Calculated with MACE-MPA-0+D3(BJ) in MACE, the elastic constant C33, density, elastic constant C44 and elastic constant C12 of 8 crystals that contain zirconium are collected in the table below.

| crystal | C33 (GPa) | density (g/cm³) | C44 (GPa) | C12 (GPa) |
|---|---|---|---|---|
| Ce3ZrO8 (P4/mmm) | 394.44 | 6.9 | 44.9 | 206.55 |
| Ba2SrZrTi2O9 (P-3m1) | 299.94 | 5.8 | 97.5 | 100.64 |
| Zr2Hf3S10 (P-3m1) | 48.85 | 5.3 | 7.3 | 33.29 |
| ZrSn3Se8 (P-3m1) | 25.89 | 5.9 | 8.3 | 27.52 |
| ZrHfSiGeO8 (I-4m2) | 451.24 | 6.0 | 84.2 | 77.22 |
| Sr2ZrSnO6 (P4/m) | 310.93 | 5.8 | 83.6 | 93.72 |
| Zr3HfO8 (R-3m) | 306.90 | 7.2 | 162.5 | 156.86 |
| Zr2SeS3 (P3m1) | 49.89 | 4.3 | 4.5 | 26.91 |

Crystals with a higher elastic constant C12 mostly have a higher density as well, though not in every case. One exception: Ba2SrZrTi2O9 has the higher elastic constant C12 (100.64 GPa against 77.22 GPa for ZrHfSiGeO8), yet its density (5.8 g/cm³) is lower than that of ZrHfSiGeO8 (6.0 g/cm³). Mean density: 6.3 g/cm³ for the 5 crystals that contain oxygen, 5.2 g/cm³ for all others. As a caveat, a calculation of this type cannot confirm that all of these crystals can be made. Some are known only on paper.